In this round I calculated elastic constant C13 and elastic constant C12 for 8 crystals that contain indium using UPET 0.3.1 with PET-MAD-S 1.6, and I list the values here.

```
crystal             C13 (GPa)  C12 (GPa)
In3Sb2P (P3m1)           29.6      31.66
Lu2GaInSe6 (P-3m1)       31.5      77.15
Al4InBN6 (P3m1)         110.3     262.91
Li4InAuSn2 (R-3m)        13.4      27.48
CuInS2 (P-4m2)           60.6      37.69
Y2InAs3 (P-6m2)          37.0      45.68
AlGa4InSb6 (P3m1)        21.8      31.26
InAgSe2 (P4/nmm)         41.3      40.85
```

As far as I can see, the elastic constant C13 tends to follow the elastic constant C12: where the elastic constant C12 is higher, the elastic constant C13 is usually higher too. The trend fails for Lu2GaInSe6 and CuInS2. Lu2GaInSe6 leads in elastic constant C12, 77.15 GPa to 37.69 GPa, and yet its elastic constant C13 of 31.5 GPa is lower than the 60.6 GPa of CuInS2. Al4InBN6 comes out with the highest elastic constant C13 in the table, 110.3 GPa, while the lowest elastic constant C13, 13.4 GPa, belongs to Li4InAuSn2.